**Calculated Fermi velocity and density of states near the Fermi level of crystals of two elements**

Calculated values of Fermi velocity and density of states near the Fermi level for 20 crystals of two elements follow. Method: r2SCAN. Program: VASP. Before these calculations, each structure was relaxed with LDA. The mean atomic mass requires no calculation beyond the formula.

| crystal | structure | mean Fermi velocity (×10⁵ m/s) | DOS within 0.2 eV of the Fermi level (states/eV per atom) | mean atomic mass (u) |
|---|---|---|---|---|
| Au3Sn | P-6m2 | 12.04 | 0.30 | 177.41 |
| Mg3Cd | Cu3Au type | 10.96 | 0.36 | 46.33 |
| GePb | R-3m | 9.74 | 0.43 | 139.91 |
| CoSi2 | fluorite | 8.00 | 0.31 | 38.37 |
| PbC | WC type | 7.93 | 0.51 | 109.61 |
| CuPt | R-3m | 7.14 | 0.46 | 129.31 |
| MnSe | rock salt | 6.71 | 0.36 | 66.95 |
| Fe3Co | R-3m | 6.29 | 0.31 | 56.62 |
| AlRu | CsCl type | 5.96 | 0.73 | 64.03 |
| Fe3Rh | R-3m | 5.50 | 0.41 | 67.61 |
| PtIr | R-3m | 5.19 | 1.23 | 193.65 |
| TiMo | Cmmm | 4.94 | 1.04 | 71.91 |
| NiPd | R-3m | 4.71 | 0.65 | 82.56 |
| PtRh | R-3m | 4.63 | 1.54 | 149.00 |
| MnW3 | R-3m | 4.61 | 0.67 | 151.61 |
| MoC | zinc blende | 4.12 | 0.57 | 53.98 |
| InPd3 | Cu3Au type | 3.94 | 0.70 | 108.52 |
| MnCu2 | P-3m1 | 3.63 | 0.96 | 60.68 |
| NbO2 | fluorite | 2.03 | 1.07 | 41.63 |
| SmTe | rock salt | 1.66 | 1.02 | 138.98 |

The highest density of states near the Fermi level belongs to PtRh, at 1.54 states/eV per atom. The lowest density of states near the Fermi level belongs to Au3Sn, at 0.30 states/eV per atom. A higher density of states near the Fermi level mostly goes with a lower Fermi velocity in this table. PtIr runs against this: its density of states near the Fermi level is higher than that of InPd3 (1.23 states/eV per atom against 0.70 states/eV per atom), yet its Fermi velocity is higher (5.19 ×10⁵ m/s against 3.94 ×10⁵ m/s). The mean density of states near the Fermi level is 1.08 states/eV per atom among the 3 crystals that contain platinum and 0.61 states/eV per atom among the others.